# Crystals that contain silicon, with calculated minimum direct gaps

The table below gives minimum direct gaps for 10 crystals that contain silicon, calculated with LDA using Quantum ESPRESSO 7.5. The crystal structures were relaxed beforehand with a different method, PBEsol. Unlike the other columns, the mean atomic mass does not come from the calculations but from the formula of each crystal.

```
crystal	structure	mean atomic mass (u)	minimum direct gap (eV)
Si3GeSnC3	C2	39	0.4
Si2Sn	Imm2	58	0.6
Si2SnPbO8	Imm2	43	1.2
SiGeSn2O8	Cmm2	39	1.4
SiO2	fluorite	20	1.8
HfSi2N4	R3m	42	2.3
Si4SnC5	R3m	29	2.7
Si5GeN8	F-43m	23	3.5
Si3N4	P31c	20	4.6
SiCO4	P6_3mc	17	5.5
```

Across the table, a larger minimum direct gap tends to go with a lower mean atomic mass. Si2SnPbO8 and Si3GeSnC3 go against this tendency. Si2SnPbO8 has the larger minimum direct gap of the two (1.2 eV against 0.4 eV), yet its mean atomic mass (43 u) is higher than that of Si3GeSnC3 (39 u). The minimum direct gap ranges from 0.4 eV for Si3GeSnC3 to 5.5 eV for SiCO4.